The change in volume per atom and distance to the site's neighbours shown here for 12 point defects in crystals that contain nitrogen come from r2SCAN calculations run in GPAW 26.7.0.

| crystal | crystal structure | defect | change in volume (%) | mean distance to neighbours (Å) |
|---|---|---|---|---|
| MoN | P6_3/mmc | 25% O | 1.5 | 2.29 |
| In6As3P2N | P3m1 | 16.7% Ge | -0.1 | 2.66 |
| TaNb7N8 | Pmm2 | 14.3% V | -2.1 | 2.16 |
| TiMo3CN3 | P3m1 | 16.7% W | 0.3 | 2.12 |
| NbCrN | P4/nmm | 25% Bi | 7.1 | 2.37 |
| Al3AsPN | P3m1 | 25% Ge | -0.4 | 2.40 |
| TiMoN2 | P-6m2 | 25% Nb | 1.4 | 2.20 |
| Hf4CN3 | I4/mmm | 16.7% B | 2.4 | 2.30 |
| GaAlN2 | P3m1 | 25% O, +0.5% biaxial strain in the (0001) plane | 3.6 | 2.03 |
| Ta2Nb3VN6 | P3m1 | 16.7% O | 1.7 | 2.28 |
| VWN2 | Pmm2 | 25% Sn | 3.3 | 2.27 |
| Al2PN | R-3m | C-doped, cell of 28 atoms | -0.1 | 2.12 |

Across the table, knowing the distance to the site's neighbours of a crystal says little about its change in volume per atom. Change in volume per atom ranges from -2.1 % for TaNb7N8 with 14.3% V to 7.1 % for NbCrN with 25% Bi. Of the crystals in the table, 3 contain phosphorus. Their mean change in volume per atom is -0.2 %, while the remaining ones average 2.1 %.